## Computed volume per atom and density of states near the Fermi level for crystals of two elements

Using GPAW 26.7.0 with SCAN, we computed the volume per atom and density of states near the Fermi level of 12 crystals of two elements, and the table reports the results. The mean atomic mass in the table is not a result of the calculations but follows directly from the formula.

```
crystal,volume per atom (Å³),mean atomic mass (u),DOS within 0.2 eV of the Fermi level (states/eV per atom)
Ge5Sn3 (P-43m),27.08,89.91,0.051
NbN (WC type),10.77,53.46,0.092
AlAs (NiAs type),18.04,50.95,0.163
CdAg (CsCl type),18.38,110.14,0.242
Ga2Au (antifluorite),18.12,112.14,0.284
NbN (NiAs type),10.76,53.46,0.293
Al3Ag (Pmmm),16.27,47.20,0.315
In4Au (C2/m),24.30,131.25,0.406
ZnTe (rock salt),22.91,96.49,0.455
MoGe3 (Pm-3n),15.65,78.46,0.484
NbGe3 (Pm-3n),16.68,77.70,1.013
CoMo2 (fluorite),15.32,83.61,1.193
```

Of all entries, CoMo2 shows the highest density of states near the Fermi level and Ge5Sn3 the lowest, at 1.193 states/eV per atom and 0.051 states/eV per atom respectively. For these crystals, knowing the volume per atom says little about the density of states near the Fermi level.